Crystals that contain cobalt: maximum atomic spin moments

Below are calculated maximum atomic spin moments for 18 crystals that contain cobalt. Method: TPSS, program: VASP. All structures come from an earlier relaxation with r2SCAN. The mean atomic mass is simply taken from each formula and isn't part of the calculated results.

| crystal | structure | mean atomic mass (u) | max. spin moment of an atom (μB) |
|---|---|---|---|
| Al7Co3Ni2Pt2 | P2/m | 62 | 0.85 |
| Hf3VCo4 | Im-3m | 103 | 1.58 |
| HfCo | CsCl type | 119 | 1.13 |
| Al6Co3PtRu2 | P4/mmm | 61 | 0.38 |
| VCo | CsCl type | 55 | 1.29 |
| HfVCo2 | P4/mmm | 87 | 1.11 |
| HfV3Co4 | Im-3m | 71 | 1.19 |
| La2TiCoO6 | Fm-3m | 48 | 2.57 |
| Mg2ZnCoF8 | P-1 | 27 | 2.71 |
| CoNi2Pt3Si3 | I-4m2 | 94 | 0.59 |
| Al7Co5Pt2 | P2/m | 62 | 0.70 |
| Co5AuSn6 | P-3m1 | 100 | 1.02 |
| Mg4Zn2CoNiF16 | P-1 | 27 | 2.71 |
| Al7CoNi4Pt2 | Pm | 62 | 0.64 |
| SrCaCo8Sn4 | I422 | 77 | 1.45 |
| Al7Co4NiPt2 | Pm | 62 | 0.74 |
| Co4PtGe | P-6m2 | 84 | 1.72 |
| CoNi2Ir3Si3 | P3m1 | 93 | 0.99 |

Averaged over the 5 crystals that contain aluminium, the maximum atomic spin moment is 0.66 μB. For the rest it is 1.54 μB. Maximum atomic spin moment and mean atomic mass show no clear connection in this set of crystals.